Density of states near the Fermi level and degree of spin polarisation near the Fermi level of crystals of space group P4/mmm

For 9 crystals of space group P4/mmm, we calculated the density of states near the Fermi level and degree of spin polarisation near the Fermi level with vdW-DF-C09 as implemented in SIESTA. All structures were first relaxed with PBEsol, a method other than the one used here.

```
crystal    DOS within 0.2 eV of the Fermi level (states/eV per atom)  degree of spin polarisation (%)
La2AlNiO6                                                       0.10                                1
Al2CoAg                                                         0.45                                4
Ga3Co2Ir                                                        0.46                               17
MnFeMo2                                                         1.18                               19
Ti2MnFe                                                         0.67                               28
V2MnFe                                                          0.95                               43
Mn2NiPd                                                         0.61                               47
FeCo7                                                           1.15                               58
Co7Cu                                                           1.15                               73
```

Crystals with a higher density of states near the Fermi level tend to have a higher degree of spin polarisation near the Fermi level as well. A departure from this pattern appears for MnFeMo2 and Mn2NiPd. The density of states near the Fermi level is higher for MnFeMo2 (1.18 states/eV per atom) than for Mn2NiPd (0.61 states/eV per atom), yet the degree of spin polarisation near the Fermi level is lower for MnFeMo2 (19 %) than for Mn2NiPd (47 %). Of all crystals listed, Co7Cu has the highest degree of spin polarisation near the Fermi level (73 %), while La2AlNiO6 has the lowest degree of spin polarisation near the Fermi level (1 %).